Calculated values of the volume per atom, formation energy, lattice parameter b and effective electron mass are reported for 7 crystals of space group Amm2. SIESTA was used throughout, with RPBE as the method.

```
crystal      volume per atom (Å³)  formation energy (eV/atom)  b (Å)  electron mass (mₑ)
ZrTiSn2O6                  15.366                       -2.27  7.914                0.34
Mg2ZrTiO6                  14.416                       -2.70  7.678                0.53
BaSrZr2O6                  15.159                       -3.31  5.982                0.54
TaNbTl6O8                  22.564                       -1.62  8.931                0.63
Sr3ZrHfTiO9                14.021                       -3.21  5.818                0.79
KLaHf2O6                   14.494                       -3.19  5.871                0.86
KYHf2O6                    14.431                       -3.12  5.811                1.24
```

In most cases, the effective electron mass is smaller where the lattice parameter b is larger. This tendency does not hold for TaNbTl6O8 and Mg2ZrTiO6. Although TaNbTl6O8 has the larger lattice parameter b of the two (8.931 Å against 7.678 Å), its effective electron mass, 0.63 mₑ, is larger than that of Mg2ZrTiO6, 0.53 mₑ. A mean effective electron mass of 0.96 mₑ is obtained for the 3 crystals that contain hafnium, and one of 0.51 mₑ for the remaining crystals.